Table 1 gives calculated values of densities of states near the Fermi level for 9 crystals of three elements. The calculations used PBEsol and were run in CP2K 2026.2. The atomic positions and cell shapes had been optimised with PBE in advance. The mean atomic mass is not a calculated result. It follows directly from the chemical formula.

\begin{tabular}{lrr}
\hline
crystal & mean atomic mass (u) & DOS within 0.2 eV of the Fermi level (states/eV per atom) \\
\hline
GePb3C2 (P3m1) & 119.71 & 0.23 \\
Si3SnC2 (I-4m2) & 37.83 & 0.26 \\
HfNbN2 (C2/m) & 74.85 & 0.34 \\
HfTiSi4 (F222) & 56.45 & 0.34 \\
Zr2NbN3 (P-3m1) & 52.90 & 0.36 \\
SrRuO3 (cubic perovskite) & 47.34 & 0.48 \\
Sc2GaBi3 (P-6m2) & 131.10 & 0.67 \\
Al2CoCu (P-6m2) & 44.11 & 0.68 \\
NbAl2Ni (Heusler) & 51.39 & 0.98 \\
\hline
\end{tabular}

The mean atomic mass varies without a clear dependence on the density of states near the Fermi level. Sc2GaBi3 and Al2CoCu have nearly the same density of states near the Fermi level, 0.67 states/eV per atom and 0.68 states/eV per atom. Their mean atomic masses differ clearly, at 131.10 u and 44.11 u. At 0.98 states/eV per atom, the density of states near the Fermi level of NbAl2Ni is the highest in the set. At 0.23 states/eV per atom, that of GePb3C2 is the lowest.